### How crystals of two elements differ in effective electron mass, effective hole mass and mean nearest-neighbour distance

Collected below are 9 crystals of two elements and their effective electron mass, effective hole mass and mean nearest-neighbour distance, each value the result of a revPBE calculation in SIESTA.

```
crystal            electron mass (mₑ)  hole mass (mₑ)  mean nearest-neighbour distance (Å)
InP (zinc blende)               0.036           0.095                               2.6078
InP (wurtzite)                  0.039           0.114                               2.6090
MgTe (wurtzite)                 0.185           0.484                               2.8483
SiC (zinc blende)               0.297           0.502                               1.9082
BP (zinc blende)                0.315           0.285                               1.9865
AlP (zinc blende)               0.338           0.345                               2.3967
Al4C3 (R-3m)                    0.344           0.741                               1.9835
Nb3N5 (Cmcm)                    0.392           0.557                               2.0022
Ta3N5 (Cmcm)                    0.422           0.561                               2.0101
```

Looking at effective hole mass alone, Al4C3 leads with 0.741 mₑ, and InP (zinc blende) trails with 0.095 mₑ. By and large, the larger the effective electron mass, the larger the effective hole mass. The tendency has exceptions, among them BP and MgTe. Although the effective electron mass of BP is larger, at 0.315 mₑ against 0.185 mₑ, its effective hole mass is smaller: 0.285 mₑ against 0.484 mₑ.